**Point defects in crystals that contain tungsten: maximum gap near the Fermi level and defect formation energy**

For 16 point defects in crystals that contain tungsten, the maximum gap near the Fermi level and defect formation energy were calculated in GPAW at the PBE+D3(BJ) level and are listed in the table.

```
crystal    crystal structure                                                                      defect  max. gap near the Fermi level (eV)  defect formation energy (eV)
W2Mo2SeS7                 Pm                            S-on-Mo antisite (next to 6 S), cell of 24 atoms                               0.339                           5.8
WMoSe3S                 P3m1  Se-on-W antisite, −2% biaxial strain in the (0001) plane, cell of 24 atoms                               0.389                           5.7
W3MoS8                  Pmm2                                   S vacancy (site 4 of 4), cell of 23 atoms                               0.423                           3.5
WMo2S6                    Cm                                   S vacancy (site 5 of 6), cell of 26 atoms                               0.381                           3.3
WMo3Se8                 Pmm2                                  Se vacancy (site 1 of 4), cell of 23 atoms                               0.220                           3.2
WMoO4                  P-6m2                                            O interstitial, cell of 25 atoms                               0.493                           2.9
WMo3Se4S4               P3m1                                  Se vacancy (site 1 of 4), cell of 35 atoms                               0.356                           2.8
WMoTeS3                 P3m1                            Te-on-S antisite (site 1 of 3), cell of 24 atoms                               0.435                           1.3
W4MoSe5S5                 Cm                            Se-on-S antisite (site 4 of 5), cell of 30 atoms                               0.837                           0.6
W3Se2S4                 P3m1                            Se-on-S antisite (site 4 of 4), cell of 36 atoms                               0.719                           0.6
WMoTe2S2                P3m1                                          W-on-Mo antisite, cell of 24 atoms                               0.434                           0.4
WMoS4                    R3m                                            F interstitial, cell of 25 atoms                               0.748                           0.2
WMo3S8                 P-6m2                            W-on-Mo antisite (site 2 of 2), cell of 48 atoms                               0.763                           0.1
WS2                 P6_3/mmc    O interstitial, +2% biaxial strain in the (0001) plane, cell of 25 atoms                               0.498                           0.1
WMoTe2Se2               P3m1                                           Li interstitial, cell of 25 atoms                               0.494                          -0.2
W2Mo2Se7S                 Cm                            S-on-Se antisite (site 5 of 7), cell of 24 atoms                               0.784                          -0.5
```

Crystals with a larger maximum gap near the Fermi level mostly have a lower defect formation energy. The tendency does not hold for the Se-on-S antisite in W4MoSe5S5 and the Li interstitial in WMoTe2Se2. With a maximum gap near the Fermi level of 0.837 eV against 0.494 eV, the Se-on-S antisite in W4MoSe5S5 still has a defect formation energy of 0.6 eV, which is higher than the -0.2 eV of the Li interstitial in WMoTe2Se2.

Likewise, the Se-on-W antisite in WMoSe3S has a larger maximum gap near the Fermi level than the Se vacancy in WMo3Se8 (0.389 eV against 0.220 eV) but a defect formation energy that is higher (5.7 eV against 3.2 eV). The maximum gap near the Fermi level is largest for the Se-on-S antisite in W4MoSe5S5 and smallest for the Se vacancy in WMo3Se8, with values of 0.837 eV and 0.220 eV.